The values in the table were not taken from experiment but calculated with LDA in GPAW: they gave the band gap and effective electron mass of 11 crystals that contain bismuth. We took the crystal structures as previously relaxed with PBE+D3(BJ).

\begin{tabular}{lrr}
\hline
crystal & band gap (eV) & electron mass (mₑ) \\
\hline
YBiI6 (R3) & 2.7 & 1.961 \\
BiPF10 (P-1) & 1.7 & 1.669 \\
BiAsF10 (P4/m) & 2.2 & 1.128 \\
BiBr3 (P-31m) & 2.4 & 0.465 \\
BiI3 (P-31m) & 2.0 & 0.328 \\
Bi4Se3SCl4 (Pm) & 1.5 & 0.324 \\
BiSbI6 (P312) & 1.8 & 0.320 \\
BiIO (P4/nmm) & 1.4 & 0.252 \\
BiSbSe2I2 (Pmc2\_1) & 1.3 & 0.249 \\
Bi4Sb4Te6SeS5 (Pm) & 0.3 & 0.218 \\
BiSbS3 (P2\_1/m) & 0.4 & 0.197 \\
\hline
\end{tabular}

Of all entries, YBiI6 had the largest band gap (2.7 eV) and Bi4Sb4Te6SeS5 the smallest band gap (0.3 eV). Crystals with a larger band gap mostly had a larger effective electron mass as well, though the tendency was not strict. One exception was BiBr3. Its band gap of 2.4 eV was larger than the 1.7 eV of BiPF10, but its effective electron mass of 0.465 mₑ was smaller than the 1.669 mₑ of BiPF10. Taking only the 3 crystals that contain sulfur, we obtained a mean band gap of 0.7 eV, compared with 1.9 eV for all others.

It should be kept in mind that calculations like these do not show whether all of these crystals can be made. Some exist only on paper.